Listed below are 10 films with (001) faces, each with its electron affinity and minimum direct gap, all calculated with PBEsol as implemented in GPAW 26.7.0. The crystal structures had been relaxed beforehand with r2SCAN.

| crystal | crystal structure | film | electron affinity (eV) | minimum direct gap (eV) |
|---|---|---|---|---|
| NaBiF6(001) | Fm-3m | 13.0 Å | 6.8 | 2.801 |
| PbO2(001) | rutile | 3.4 Å | 6.3 | 1.310 |
| GeO2(001) | P4_12_12 | 7.2 Å | 5.4 | 2.354 |
| AgReO4(001) | I4_1/a | 11.6 Å | 5.3 | 2.020 |
| Ag2CO3(001) | P2_1/m | 9.8 Å | 5.1 | 1.227 |
| PtSbAs(001) | P2_13 | 6.2 Å | 4.6 | 0.345 |
| AlSiP3(001) | Pnma | 12.1 Å | 4.6 | 0.659 |
| HfO2(001) | Pbca | 10.1 Å | 4.0 | 3.349 |
| SiGeO4(001) | P2/c | 4.7 Å | 3.6 | 3.943 |
| InCl(001) | Cmcm | 20.3 Å | 3.4 | 1.537 |

The minimum direct gap is largest for SiGeO4(001), at 3.943 eV, and smallest for PtSbAs(001), at 0.345 eV. The table offers no clear connection between the minimum direct gap of a crystal and its electron affinity.